We calculated the minimum direct gaps of 9 crystals that contain selenium with WC in Quantum ESPRESSO. The table gives the values. Structural relaxation had been carried out earlier with PBEsol, and the relaxed structures were used as given. No calculation was needed for the mean atomic mass, which followed from the formula.

| crystal | structure | minimum direct gap (eV) | mean atomic mass (u) |
|---|---|---|---|
| Pb2SeS | R-3m | 0.157 | 131 |
| Zn4TeSe2S | P3m1 | 0.281 | 72 |
| CdSe | wurtzite | 0.471 | 96 |
| AlCuSe2 | I-42d | 0.870 | 62 |
| Ba2YInSe5 | Cmc2_1 | 1.038 | 97 |
| Zn2SeS | R3m | 1.398 | 60 |
| Zn2SeS | P-4m2 | 1.521 | 60 |
| Mg2AlAgSe4 | I-42m | 1.715 | 62 |
| NaMg2AlSe4 | I-42m | 2.421 | 52 |

- Of the crystals in the table, NaMg2AlSe4 had the largest minimum direct gap, at 2.421 eV, and Pb2SeS the smallest minimum direct gap, at 0.157 eV.
- A larger minimum direct gap tended to go with a lower mean atomic mass in this set.
- The tendency did not hold for Ba2YInSe5 and Zn4TeSe2S. Although the minimum direct gap of Ba2YInSe5 was larger (1.038 eV, compared with 0.281 eV), its mean atomic mass came out higher (97 u, compared with 72 u).
- A mean minimum direct gap of 1.669 eV was found for the 3 crystals that contain aluminium, and one of 0.811 eV for all others.

The results did not tell us which of these crystals can actually be made, and some of them have so far existed only on paper.